**Crystals of space group R3m that contain sulfur and their formation energy, mean nearest-neighbour distance and band gap**

The table lists 9 crystals of space group R3m that contain sulfur. For each one it gives the formation energy, mean nearest-neighbour distance and band gap. All values were calculated with PBEsol in Quantum ESPRESSO 7.5.

| crystal | formation energy (eV/atom) | mean nearest-neighbour distance (Å) | band gap (eV) |
|---|---|---|---|
| Mg5TeS4 | -1.26 | 2.47 | 1.1 |
| NbCu3Se3S | -0.53 | 2.35 | 1.3 |
| TaCu3Se3S | -0.52 | 2.35 | 1.6 |
| VCu3Se3S | -0.51 | 2.27 | 0.8 |
| Cd5Te2SeS2 | -0.47 | 2.62 | 0.0 |
| CdSnSeS | -0.47 | 2.79 | 0.0 |
| Zn5Hg2Te6S | -0.31 | 2.60 | 0.0 |
| Cd4Hg4Te3Se4S | -0.30 | 2.65 | 0.0 |
| HgS | -0.18 | 2.55 | 0.0 |

Crystals with a larger band gap tend to have a smaller mean nearest-neighbour distance. Not all crystals follow it. NbCu3Se3S has a larger band gap than VCu3Se3S, 1.3 eV versus 0.8 eV. Its mean nearest-neighbour distance, however, is larger: 2.35 Å versus 2.27 Å. Of all crystals in the table, CdSnSeS has the largest mean nearest-neighbour distance (2.79 Å). VCu3Se3S has the smallest mean nearest-neighbour distance (2.27 Å).